Band gap and effective hole mass of crystals that contain molybdenum

Listed below are 10 crystals that contain molybdenum with their band gap and effective hole mass, all calculated with rev-vdW-DF2 using CP2K 2026.2. All crystal structures had previously been relaxed using PBE+D3(BJ).

```
crystal,structure,band gap (eV),hole mass (mₑ)
W3MoS8,Pmm2,0.797,0.645
W2MoSe2S4,Cm,0.790,0.682
W2MoSe3S3,Cm,0.791,0.745
WMo2Se3S3,Cm,0.744,0.763
WMoSe2S2,Pm,0.703,0.779
NbReMo2S8,Pm,0.420,0.804
MoSe2,R3m,0.730,0.836
Mo5Te3Se7,Cm,0.678,0.969
W3MoSe6S2,P3m1,0.601,0.976
WMoTeSe3,Pmn2_1,0.673,1.007
```

As a tendency, the effective hole mass and the band gap move in opposite directions. Compared with NbReMo2S8, Mo5Te3Se7 goes against the tendency. Its effective hole mass is larger (0.969 mₑ against 0.804 mₑ), but its band gap is larger (0.678 eV against 0.420 eV).

Averaged over the 7 crystals that contain tungsten, the band gap is 0.728 eV. The remaining crystals average 0.609 eV. The largest band gap in the table belongs to W3MoS8, at 0.797 eV, and the smallest to NbReMo2S8, at 0.420 eV.